Calculations with PBE in GPAW give the substitution energy and distance to the site's neighbours of the 6 point defects in crystals that contain indium listed in the table below.

| crystal | crystal structure | defect | substitution energy (eV) | mean distance to neighbours (Å) |
|---|---|---|---|---|
| GaInCu2S4 | I-4 | Zn-doped, cell of 32 atoms | 0.3 | 2.3899 |
| InN | wurtzite | Zn-doped, cell of 36 atoms | 1.3 | 2.0841 |
| In2CuAgTe4 | I-4 | Cd-doped, cell of 32 atoms | 0.2 | 2.8363 |
| AlIn | R-3m | Ga-doped, cell of 32 atoms | -0.2 | 3.0640 |
| In2BAs2P | I-4m2 | Ge-doped, cell of 30 atoms | -1.6 | 2.6799 |
| Al2InAs3 | P3m1 | Sn-doped, −1% biaxial strain in the (0001) plane, cell of 24 atoms | 1.6 | 2.6702 |

A higher substitution energy mostly goes together with a smaller distance to the site's neighbours in this table, although some crystals depart from this. Exceptions exist, and Cd-doped In2CuAgTe4 and Ge-doped In2BAs2P provide one. Although Cd-doped In2CuAgTe4 has the higher substitution energy of the two, 0.2 eV against -1.6 eV, its distance to the site's neighbours of 2.8363 Å is larger than that of Ge-doped In2BAs2P, 2.6799 Å. The substitution energy spans a range from -1.6 eV for Ge-doped In2BAs2P up to 1.6 eV for Sn-doped Al2InAs3.

The defect energies assume neutral defects, with atoms exchanged with the pure elements.